### Computed formation energy, density and volume per atom for crystals that contain niobium

I calculated the formation energy, density and volume per atom of 14 crystals that contain niobium with PBEsol, running VASP, and set out the values in the table below. The column of mean atomic masses stands apart from the others: its values follow from the composition alone.

| crystal | structure | formation energy (eV/atom) | mean atomic mass (u) | density (g/cm³) | volume per atom (Å³) |
|---|---|---|---|---|---|
| CsLiNb2Se6 | R32 | -0.73 | 79.9 | 5.5 | 24.33 |
| Ta3NbGe4Bi2Sb2 | I4mm | -0.18 | 132.3 | 11.4 | 19.31 |
| Nb3Pb | Pm-3n | 0.06 | 121.5 | 10.8 | 18.64 |
| NbMo2Se4 | C2/m | -0.57 | 85.8 | 7.8 | 18.30 |
| Ta5Nb | Pmm2 | 0.23 | 166.3 | 15.4 | 17.95 |
| NbCoSi | half-Heusler | -0.70 | 60.0 | 6.9 | 14.40 |
| Nb2PN | P6_3/mmc | -1.06 | 57.7 | 7.3 | 13.07 |
| RbScNb2O6 | I-42m | -2.61 | 41.2 | 5.6 | 12.19 |
| Ta2NbWO8 | Imm2 | -2.50 | 63.9 | 9.2 | 11.54 |
| Ta2NbCo9 | R3m | -0.26 | 82.1 | 11.8 | 11.52 |
| Hf2NbN3 | Cmmm | -1.73 | 82.0 | 12.3 | 11.07 |
| Hf2TiNbN4 | Cmmm | -1.78 | 69.2 | 10.8 | 10.66 |
| HfNb6N7 | R-3m | -1.32 | 59.6 | 9.3 | 10.61 |
| NbV2N3 | P-62m | -1.25 | 39.5 | 6.6 | 9.88 |

On the whole, crystals with a higher mean atomic mass also have a higher density, although the rule is not without exceptions. I note an exception in CsLiNb2Se6 and Nb2PN. Although CsLiNb2Se6 has a higher mean atomic mass (79.9 u) than Nb2PN (57.7 u), its density of 5.5 g/cm³ is lower than the 7.3 g/cm³ found for Nb2PN. I attribute the lower density of CsLiNb2Se6 to the room its atoms take up alone: 24.33 Å³ per atom, against 13.07 Å³ in Nb2PN. This outweighs the greater mean atomic mass of CsLiNb2Se6. Among the crystals that contain tantalum, of which there are 4, the density averages 11.9 g/cm³, while among the rest it averages 8.3 g/cm³.